This table contains 10 films with (100) faces and their work function and density of states near the Fermi level, each calculated with r2SCAN+rVV10 in VASP. All structures were relaxed with PBE before these calculations.

| crystal | crystal structure | film | work function (eV) | DOS within 0.2 eV of the Fermi level (states/eV per atom) |
|---|---|---|---|---|
| BaCuRuAs2(100) | I-4m2 | 6.2 Å | 3.3 | 0.39 |
| ZrHf3N4(100) | Imm2 | 4.7 Å | 4.0 | 0.62 |
| In2Au(100) | P4/nmm | 7.1 Å | 4.0 | 0.40 |
| LaCu2Ge2(100) | I4/mmm | 6.4 Å | 4.0 | 0.51 |
| LaPd2Sb2(100) | P4/nmm | 7.1 Å | 4.2 | 0.51 |
| Ag3Sn(100) | Pmmn | 9.8 Å | 4.6 | 0.25 |
| Fe2As(100) | P4/nmm | 3.7 Å | 4.7 | 0.73 |
| TaPd3(100) | I4/mmm | 7.9 Å | 4.8 | 0.77 |
| IrMo(100) | Pmma | 13.4 Å | 4.9 | 0.73 |
| WSi2(100) | I4/mmm | 4.8 Å | 5.1 | 0.81 |

WSi2(100) shows the highest density of states near the Fermi level, 0.81 states/eV per atom, while Ag3Sn(100) shows the lowest density of states near the Fermi level, 0.25 states/eV per atom. As a rule, though with exceptions, the crystals with a larger work function also have a higher density of states near the Fermi level. The tendency does not hold for Ag3Sn(100) and ZrHf3N4(100). Although Ag3Sn(100) has the larger work function, 4.6 eV compared with 4.0 eV, its density of states near the Fermi level of 0.25 states/eV per atom is lower than the 0.62 states/eV per atom of ZrHf3N4(100).